Calculated effective electron mass and band gap of crystals of space group F-43m

Calculations with r2SCAN in VASP 6.6.1 give the effective electron mass and band gap of 8 crystals of space group F-43m, collected in the table. These calculations start from structures relaxed with PBEsol. The mean atomic mass requires no calculation, as the formula determines it.

| crystal | electron mass (mₑ) | mean atomic mass (u) | band gap (eV) |
|---|---|---|---|
| TiMnRhGe | 3.073 | 70 | 0.43 |
| KLaZrHfO6 | 2.851 | 54 | 3.21 |
| HfZn4SnO8 | 0.250 | 49 | 1.63 |
| MgAl4CdS8 | 0.417 | 36 | 2.99 |
| MgAl4CdO8 | 0.361 | 27 | 4.28 |
| Mg4SiSnO8 | 0.358 | 27 | 3.89 |
| Li5AsO | 0.166 | 18 | 0.98 |
| Li5PO | 0.235 | 12 | 1.28 |

The effective electron mass spans from 0.166 mₑ for Li5AsO to 3.073 mₑ for TiMnRhGe. A larger effective electron mass mostly goes with a higher mean atomic mass. Compared with HfZn4SnO8, MgAl4CdO8 has a larger effective electron mass, 0.361 mₑ against 0.250 mₑ, and nevertheless a lower mean atomic mass, 27 u against 49 u.